**Calculation record: ionisation energy and surface energy of films with (110) faces that contain germanium**

Listed below are 16 films with (110) faces that contain germanium with their ionisation energy and surface energy, calculated in the unnamed plane-wave code at the PBEsol level.

| crystal | crystal structure | film | ionisation energy (eV) | surface energy (J/m²) |
|---|---|---|---|---|
| GeSe2(110) | Pa-3 | 9.6 Å | 4.55 | 0.2 |
| GeSn4Te5(110) | I4 | 13.9 Å | 4.35 | 0.3 |
| In2GeTe(110) | I-42d | 4.5 Å | 4.98 | 0.4 |
| CdGeAs2(110) | I-42d | 4.2 Å | 5.36 | 0.5 |
| SrGeF6(110) | Fm-3m | 11.9 Å | 8.18 | 0.5 |
| Ga2GeTe(110) | I-42d | 16.8 Å | 4.56 | 0.6 |
| Mg2Ge(110) | antifluorite | 11.2 Å | 3.95 | 0.9 |
| Ca2Ge3O8(110) | C2/m | 5.1 Å | 7.06 | 0.9 |
| In2Ge2O7(110) | C2/m | 10.5 Å | 7.43 | 0.9 |
| SiGeO4(110) | C222_1 | 15.0 Å | 8.29 | 0.9 |
| ThGeO4(110) | I4_1/amd | 12.8 Å | 7.09 | 1.1 |
| GeO2(110) | rutile | 9.4 Å | 7.66 | 1.1 |
| LiGe2N3(110) | Cmc2_1 | 4.8 Å | 5.45 | 1.5 |
| TiPtGe(110) | half-Heusler | 4.2 Å | 4.31 | 2.0 |
| HfNiGe(110) | half-Heusler | 12.3 Å | 4.12 | 2.4 |
| TiNiGe(110) | half-Heusler | 11.9 Å | 4.22 | 2.4 |

For the 3 crystals that contain tellurium, the mean surface energy is 0.4 J/m². The remaining entries average 1.2 J/m². In this set, the ionisation energy does not follow the surface energy in any clear way.